Using SIESTA with AM05, we computed the band gap, density and mean nearest-neighbour distance for a set of 10 crystals of three elements, listed in the table that follows. Unlike the other columns, the mean atomic mass is taken straight from the formula.

| crystal | structure | band gap (eV) | density (g/cm³) | mean nearest-neighbour distance (Å) | mean atomic mass (u) |
|---|---|---|---|---|---|
| Cs4I3Br | Im-3m | 4.0 | 4.44 | 3.920 | 124.03 |
| La4SbAs3 | Pm-3m | 0.0 | 6.23 | 3.110 | 112.77 |
| Mg2AsBr | P-6m2 | 0.5 | 3.19 | 2.726 | 50.86 |
| Al4Ni3Rh | P4/mmm | 0.0 | 6.61 | 2.489 | 48.36 |
| ZnCd3O4 | Cmmm | 0.0 | 7.91 | 2.229 | 58.33 |
| Ga3As2N | P3m1 | 0.0 | 5.38 | 2.218 | 62.17 |
| TaAsO | P2_1/c | 0.0 | 9.89 | 2.205 | 90.62 |
| VSnH | P-6m2 | 0.0 | 7.60 | 2.168 | 56.89 |
| BaZnF4 | Cmc2_1 | 5.0 | 5.11 | 2.120 | 46.45 |
| KBrO3 | P2_1/m | 4.0 | 2.90 | 1.921 | 33.40 |

The density and the band gap pull in opposite directions. A higher density usually means a smaller band gap. An exception to this trend shows up with BaZnF4 and Mg2AsBr. Although BaZnF4 has the higher density of the two (5.11 g/cm³ against 3.19 g/cm³), its band gap is larger, at 5.0 eV against 0.5 eV.